## Crystals of four elements: mean nearest-neighbour distance, longitudinal speed of sound, Debye temperature and Young's modulus

None of the values in this table are measured. The mean nearest-neighbour distance, longitudinal speed of sound, Debye temperature and Young's modulus of these 9 crystals of four elements come from MACE-MPA-0 calculations carried out in MACE 0.3.16.

```
crystal      structure  mean nearest-neighbour distance (Å)  longitudinal speed of sound (km/s)  elastic Debye temperature (K)  Young's modulus (GPa)
NaLiNi2O4         P2/m                                1.995                                6.44                         588.35                    165
HfZn4SnO8        F-43m                                2.034                                5.55                         390.43                    130
Sc2CdSnO6        P-6m2                                2.071                                5.21                         280.69                     57
Hf4Cd3SnO12       Im-3                                2.160                                5.71                         429.22                    208
BaCaNb2O6       P4/mmm                                2.199                                6.76                         471.17                    169
BaHf2PbO6       P4/mmm                                2.260                                5.64                         427.40                    229
ZrNbSiN            R3m                                2.345                                5.41                         367.25                    123
GaInAg2S4        I-42m                                2.410                                4.14                         231.44                     49
Al6Ga2As7P          Cm                                2.453                                5.79                         356.92                     94
```

You will see that Young's modulus and Debye temperature tend to rise together: where the Young's modulus is higher, the Debye temperature is mostly higher as well. The tendency does not hold everywhere. Take BaHf2PbO6 and NaLiNi2O4: BaHf2PbO6 has the higher Young's modulus, 229 GPa against 165 GPa, but its Debye temperature of 427.40 K is lower than the 588.35 K of NaLiNi2O4.